## Table of work function, density of states near the Fermi level and mean nearest-neighbour distance for films that contain aluminium

The following table contains the calculated work function, density of states near the Fermi level and mean nearest-neighbour distance for 9 films that contain aluminium. All values were obtained with PBEsol in VASP.

```
crystal        crystal structure                     film  work function (eV)  DOS within 0.2 eV of the Fermi level (states/eV per atom)  mean nearest-neighbour distance (Å)
MgSc2Al(110)                   –   7 Å, Mg at the surface               4.006                                                       0.94                                 2.93
AlSb(110)                      –   8 Å, Sb at the surface               4.897                                                       0.40                                 2.74
Ti2Al3Co(010)                  –  12 Å, Co at the surface               3.902                                                       0.96                                 2.61
Al3Cu2(101)               I4/mmm                   10.9 Å               4.329                                                       0.40                                 2.53
MgAl2Cu(001)                   –  14 Å, Al at the surface               4.286                                                       0.36                                 2.53
Al5Ni4Pt(110)             P4/mmm                    6.1 Å               4.815                                                       0.47                                 2.46
Al6Ni5Cu(010)               Cmmm                    6.1 Å               4.737                                                       0.48                                 2.44
Al2CoNi(001)                P2_1                    9.1 Å               4.474                                                       0.63                                 2.36
Al4Co3(010)                   Cm                    4.1 Å               4.254                                                       1.33                                 2.35
```

With 2.93 Å, MgSc2Al(110) showed the largest mean nearest-neighbour distance of all entries. At the other end, the mean nearest-neighbour distance of Al4Co3(010) was 2.35 Å. The density of states near the Fermi level and the mean nearest-neighbour distance did not show any consistent trend with respect to each other in this set.